**Table of Young's modulus and elastic constant C11 for crystals that contain palladium**

The table below lists the Young's modulus and elastic constant C11 of 15 crystals that contain palladium, calculated with PET-OMat-S in UPET.

\begin{tabular}{lrrr}
\hline
crystal & structure & Young's modulus (GPa) & C11 (GPa) \\
\hline
LiY3Cd2Pd2 & R-3m & 25.2 & 65.83 \\
CuPdP & P-62m & 43.0 & 180.14 \\
NiPd5Te6 & P-3m1 & 58.9 & 121.58 \\
Pd2RuBi3 & R-3c & 85.2 & 126.17 \\
NiPdSn2 & P-3m1 & 95.3 & 136.40 \\
TiCoPd3Si10 & R3m & 110.0 & 174.32 \\
Co3Pd2Si10 & R-3m & 119.3 & 206.04 \\
MnPdSi & P-62m & 131.9 & 188.89 \\
Al4NiPd & P4/mmm & 139.0 & 208.93 \\
NiPd3 & Cu3Au type & 145.8 & 197.18 \\
Fe3Pd3Pt2 & P-4m2 & 163.0 & 188.98 \\
Mn2Fe2Ni3Pd & P4mm & 171.4 & 248.18 \\
Co3Pd & P-3m1 & 202.5 & 299.89 \\
CoNiPd & I4mm & 212.4 & 316.54 \\
PdRu3 & Cu3Au type & 389.7 & 419.07 \\
\hline
\end{tabular}

Crystals with a higher elastic constant C11 mostly have a higher Young's modulus as well. CuPdP does not fit this tendency. Its elastic constant C11 is higher than that of Pd2RuBi3 (180.14 GPa against 126.17 GPa), yet its Young's modulus is lower (43.0 GPa against 85.2 GPa). Looking at the elastic constant C11, LiY3Cd2Pd2 is at the low end of the table with 65.83 GPa and PdRu3 at the high end with 419.07 GPa.